**Computed Fermi velocity and density of states near the Fermi level of crystals of two elements**

Using FLEUR with LDA, I obtained Fermi velocity and density of states near the Fermi level for 11 crystals of two elements. These are listed in the table. All structures used here had first been relaxed with r2SCAN+D3(BJ). I derived the mean atomic mass from each formula. It is not a calculated result.

```
crystal,mean Fermi velocity (×10⁵ m/s),DOS within 0.2 eV of the Fermi level (states/eV per atom),mean atomic mass (u)
CuSe (zinc blende),5.480,0.778,71.26
NbS2 (R-3m),4.264,0.626,52.34
HgF (zinc blende),6.091,0.398,109.79
HgI (CsCl type),8.634,0.331,163.75
TiS2 (CdI2 type),2.881,0.182,37.33
CoO2 (CdI2 type),1.571,0.973,30.31
PdSe2 (CdI2 type),5.555,0.418,88.12
ZrSe2 (fluorite),2.833,0.713,83.06
BiI (rock salt),10.089,0.847,167.94
TaS2 (CdI2 type),5.103,0.525,81.69
HgCl (CsCl type),4.227,0.801,118.02
```

Of all the crystals, CoO2 has the highest density of states near the Fermi level, at 0.973 states/eV per atom, and TiS2 has the lowest, at 0.182 states/eV per atom. The Fermi velocity and the density of states near the Fermi level do not appear to be related in any clear way here. I separated the 3 crystals that contain sulfur from the rest. Their mean density of states near the Fermi level is 0.444 states/eV per atom, that of the rest 0.657 states/eV per atom. A pair with similar Fermi velocity but distinct density of states near the Fermi level is CuSe (5.480 ×10⁵ m/s, 0.778 states/eV per atom) and PdSe2 (5.555 ×10⁵ m/s, 0.418 states/eV per atom).